## Volume per atom, longitudinal speed of sound and bulk modulus of crystals that contain cadmium

The table below lists the volume per atom, longitudinal speed of sound and bulk modulus of 11 crystals that contain cadmium, as calculated with Stillinger-Weber in LAMMPS 22 Jul 2025.

| crystal | structure | volume per atom (Å³) | longitudinal speed of sound (km/s) | bulk modulus (GPa) |
|---|---|---|---|---|
| HgCdTe2 | Cm | 33.840 | 3.1 | 42.46 |
| Zn2Cd3HgTe6 | P1 | 31.964 | 3.4 | 45.90 |
| Cd2HgTe2Se | Imm2 | 31.831 | 3.3 | 45.53 |
| Cd4Te2SeS | Pm | 29.928 | 3.8 | 48.15 |
| Zn3Cd2Te4Se | R3m | 29.293 | 3.7 | 49.98 |
| ZnCd3Te2SeS | Pmm2 | 28.553 | 4.0 | 53.25 |
| Zn3CdTe2Se2 | Cmm2 | 26.813 | 4.3 | 63.92 |
| Zn3Cd5Te2Se2S4 | Cm | 25.715 | 4.5 | 63.85 |
| ZnCd5SeS5 | Cm | 24.427 | 4.8 | 63.06 |
| ZnCd3S4 | P-43m | 23.538 | 5.0 | 64.60 |
| Zn5CdTeS5 | P3m1 | 22.030 | 5.6 | 98.48 |

A larger volume per atom is usually accompanied by a lower longitudinal speed of sound in this table. An exception is Zn2Cd3HgTe6 compared with Cd2HgTe2Se. Its volume per atom is larger: 31.964 Å³ versus 31.831 Å³. Its longitudinal speed of sound is higher: 3.4 km/s versus 3.3 km/s. For the 3 crystals that contain mercury, the longitudinal speed of sound averages 3.3 km/s. The other crystals have a mean value of 4.5 km/s.